Mean nearest-neighbour distance and maximum atomic spin moment of films with (110) faces

For 12 films with (110) faces, the mean nearest-neighbour distance and maximum atomic spin moment were obtained from PBEsol calculations in the unnamed code and are collected in the following table.

| crystal | crystal structure | film | mean nearest-neighbour distance (Å) | max. spin moment of an atom (μB) |
|---|---|---|---|---|
| EuO(110) | – | 9 Å, Eu at the surface | 2.38 | 6.590 |
| Mn2NiPd(110) | – | 8 Å, Mn at the surface | 2.48 | 3.757 |
| FeNi2(110) | I4/mmm | 8.7 Å | 2.43 | 2.963 |
| Co2As2O7(110) | C2/m | 14.9 Å | 1.77 | 2.553 |
| Fe3Sn(110) | Fm-3m | 6.3 Å | 2.52 | 2.538 |
| Fe2CoNiB2(110) | Fmm2 | 7.1 Å | 2.02 | 2.535 |
| CoCuPt2(110) | Pmmm | 6.5 Å | 2.58 | 2.050 |
| Al5Fe3(110) | P4/mmm | 8.3 Å | 2.44 | 1.732 |
| Co2NiMo2(110) | I4/mmm | 5.5 Å | 2.46 | 1.445 |
| La2Co3(110) | Cmce | 8.5 Å | 2.41 | 1.113 |
| Ni(110) | fcc | 13.5 Å | 2.40 | 0.776 |
| Al2CoAg(110) | P4/mmm | 8.1 Å | 2.49 | 0.076 |

The mean nearest-neighbour distance does not vary in any systematic way with the maximum atomic spin moment for these crystals.